# Table of substitution energy and density of states near the Fermi level for indium-doped crystals that contain oxygen

Below are PBE values of substitution energy and density of states near the Fermi level for 6 indium-doped crystals that contain oxygen, all calculated with Quantum ESPRESSO.

```
crystal    crystal structure                      defect  substitution energy (eV)  DOS within 0.4 eV of the Fermi level (states/eV per atom)
Ba2TaSnO6             P4/mmm  In-doped, cell of 40 atoms                      -1.0                                                        0.1
CuO                 P4_2/mmc  In-doped, cell of 32 atoms                      -0.8                                                        0.6
RhO2                P4_2/mnm  In-doped, cell of 24 atoms                      -0.4                                                        0.6
IrWO4                   Cmmm  In-doped, cell of 24 atoms                       1.0                                                        0.4
VO2                 P4_2/mnm  In-doped, cell of 24 atoms                       3.0                                                        0.4
HfNbO4                 P-4m2  In-doped, cell of 24 atoms                       4.2                                                        0.4
```

Of all entries, In-doped HfNbO4 has the highest substitution energy, at 4.2 eV, and In-doped Ba2TaSnO6 the lowest substitution energy, at -1.0 eV. Knowing the substitution energy of a crystal here says little about its density of states near the Fermi level. Each defect is neutral, and its energy assumes that atoms are exchanged with the pure elements.